Using SIESTA at the vdW-DF2 level, we obtain the density, minimum direct gap and mean nearest-neighbour distance for 12 crystals that contain oxygen. The table below summarizes them.

\begin{tabular}{lrrr}
\hline
crystal & density (g/cm³) & minimum direct gap (eV) & mean nearest-neighbour distance (Å) \\
\hline
BeO (zinc blende) & 2.9 & 7.50 & 1.676 \\
SiO2 (P6\_222) & 2.3 & 5.70 & 1.643 \\
Al2O3 (C2/m) & 3.3 & 4.61 & 1.830 \\
Zn2P2O7 (C2/m) & 4.0 & 3.93 & 1.661 \\
MgO (zinc blende) & 2.6 & 3.48 & 2.020 \\
Ta2O5 (Pbam) & 6.0 & 2.88 & 1.891 \\
Ta2O5 (Cmmm) & 7.2 & 2.69 & 1.967 \\
K2O (antifluorite) & 2.3 & 2.08 & 2.823 \\
TiSi3O8 (C2/m) & 4.0 & 1.62 & 1.830 \\
NiO2 (Fd-3m) & 4.5 & 1.09 & 1.930 \\
NiO2 (P-3m1) & 4.7 & 0.85 & 1.934 \\
Zr8O13 (R-3) & 4.8 & 0.58 & 2.131 \\
\hline
\end{tabular}

Among these crystals, BeO has the largest minimum direct gap, 7.50 eV, and Zr8O13 the smallest, 0.58 eV. On the whole, the minimum direct gap falls as the mean nearest-neighbour distance rises, although the trend admits exceptions. One exception concerns MgO and TiSi3O8: MgO has the larger mean nearest-neighbour distance, 2.020 Å compared with 1.830 Å, but its minimum direct gap, 3.48 eV, is larger than the 1.62 eV of TiSi3O8. For BeO the mean nearest-neighbour distance is 1.676 Å, for Zn2P2O7 it is 1.661 Å, almost the same. The minimum direct gap, in contrast, differs clearly: 7.50 eV and 3.93 eV.